We run PBEsol calculations in GPAW on 8 crystals of space group C2/c that contain zinc and collect their formation energy and band gap in the table below. Unlike the other columns, the mean atomic mass follows from the formula rather than from the calculations.

```
crystal    formation energy (eV/atom)  mean atomic mass (u)  band gap (eV)
ZnBe2                          0.1175                 27.80           0.00
MgZn2                         -0.0249                 51.69           0.00
Mn2ZnS3                       -0.4505                 45.24           0.00
Zn2Te3O8                      -1.2510                 49.35           3.22
MgZnO2                        -2.0712                 30.42           2.19
ZnCdSi2O6                     -2.1737                 33.00           2.66
SrZnSi2O6                     -2.6348                 30.52           4.09
CaZnSi2O6                     -2.6440                 25.76           4.17
```

Averaging the band gap over the 5 crystals that contain oxygen gives 3.27 eV. Over the remaining crystals it gives 0.00 eV. Formation energy and band gap tend to pull in opposite directions here: a higher formation energy usually comes with a smaller band gap. Zn2Te3O8 breaks this: its formation energy is -1.2510 eV/atom against -2.0712 eV/atom for MgZnO2, so it has the higher formation energy, yet its band gap of 3.22 eV is larger than the 2.19 eV of MgZnO2.